Table of lattice parameter a and bulk modulus for crystals of space group Pm-3

Below you'll find 11 crystals of space group Pm-3 with their lattice parameter a and bulk modulus. These are calculated values. The method was r2SCAN, run in the unnamed plane-wave code. The mean atomic mass is not a result of the calculations. It follows from the formula.

| crystal | mean atomic mass (u) | a (Å) | bulk modulus (GPa) |
|---|---|---|---|
| Ti6AlNi | 47 | 5.008 | 125.8 |
| V6AlSn | 56 | 4.860 | 169.3 |
| V6SnPb | 79 | 4.963 | 171.0 |
| Nb6BiSb | 111 | 5.318 | 174.0 |
| V6SnSb | 68 | 4.920 | 181.2 |
| V6GeSn | 62 | 4.838 | 183.5 |
| V6SiSn | 57 | 4.810 | 186.9 |
| Ta6AlNi | 146 | 5.121 | 199.1 |
| Nb6AlIr | 97 | 5.161 | 199.9 |
| Nb6CoRh | 90 | 5.104 | 207.3 |
| V6CoRh | 58 | 4.686 | 229.9 |

The lattice parameter a of Nb6BiSb is the largest here, 5.318 Å. The lattice parameter a of V6CoRh is the smallest, 4.686 Å. Crystals with a larger lattice parameter a mostly have a higher mean atomic mass as well. It is a tendency, not a strict rule. Ti6AlNi and V6GeSn go against this. Ti6AlNi has the larger lattice parameter a, 5.008 Å against 4.838 Å. Yet its mean atomic mass is lower, 47 u against 62 u. Ta6AlNi and Nb6CoRh have nearly the same lattice parameter a, 5.121 Å and 5.104 Å. Their mean atomic mass differs clearly, 146 u against 90 u.